This page collects the minimum direct gap, electron affinity and ionisation energy of 9 films that contain barium, as calculated with HSE06@PBE in GPAW. Structures were not relaxed in these runs but taken from a prior relaxation with PBE.

```
crystal          crystal structure    film  minimum direct gap (eV)  electron affinity (eV)  ionisation energy (eV)
BaO(110)                 rock salt   9.9 Å                     2.74                   1.125                     3.8
BaCdSbF(100)                P4/nmm   4.6 Å                     1.20                   2.814                     4.0
BaSrO2(110)                 P4/mmm   8.2 Å                     3.18                   1.062                     4.2
BaTe(110)                rock salt  17.5 Å                     2.03                   2.399                     4.4
Ba2HfO4(001)                I4/mmm  13.6 Å                     4.22                   0.832                     4.9
BaSeS(010)                      Cc   4.9 Å                     2.81                   3.157                     5.9
BaAg2SnSe4(001)               I222   4.3 Å                     2.57                   3.788                     6.3
BaClF(100)                  P4/nmm   8.9 Å                     6.38                   1.044                     7.4
BaSrF4(100)                 Pmn2_1   6.0 Å                     7.85                   1.110                     9.0
```

Of all the entries, BaSrF4(100) comes out with the largest minimum direct gap (7.85 eV) and BaCdSbF(100) with the smallest minimum direct gap (1.20 eV). Broadly speaking, crystals whose minimum direct gap is larger mostly have a smaller electron affinity.

Comparing BaSeS(010) and BaTe(110) shows an exception. The minimum direct gap is larger for BaSeS(010) (2.81 eV) than for BaTe(110) (2.03 eV). The electron affinity, however, is larger for BaSeS(010) (3.157 eV) than for BaTe(110) (2.399 eV). The 3 crystals that contain fluorine have a mean minimum direct gap of 5.14 eV, compared with 2.92 eV for the rest.